Calculated mean nearest-neighbour distance and minimum optical phonon frequency of crystals that contain tantalum

The entries in the table are the mean nearest-neighbour distance and minimum optical phonon frequency of 8 crystals that contain tantalum, computed with vdW-DF-cx in SIESTA 5.4.2.

```
crystal    structure  mean nearest-neighbour distance (Å)  min. optical phonon at Γ (cm⁻¹)
Ta2VC3           P-6                               2.1059                              115
NaTaS3           R3c                               2.4019                              −44
HfTa2    cubic Laves                               2.9045                               40
HfTa3C4        Pm-3m                               2.2445                              147
TaMoTe4           Pm                               2.7593                               46
ZrTa2    cubic Laves                               2.9178                               62
TaSbO5          Pmma                               1.9459                             −121
TaAgS3           R3c                               2.3552                               53
```

The mean nearest-neighbour distance ranges from 1.9459 Å for TaSbO5 to 2.9178 Å for ZrTa2. The mean nearest-neighbour distance does not follow the minimum optical phonon frequency in any recognisable way here. When reading the phonon table, keep in mind that a negative value is the usual way of writing an imaginary frequency. Even a single one is enough to conclude that the structure is not stable in this form.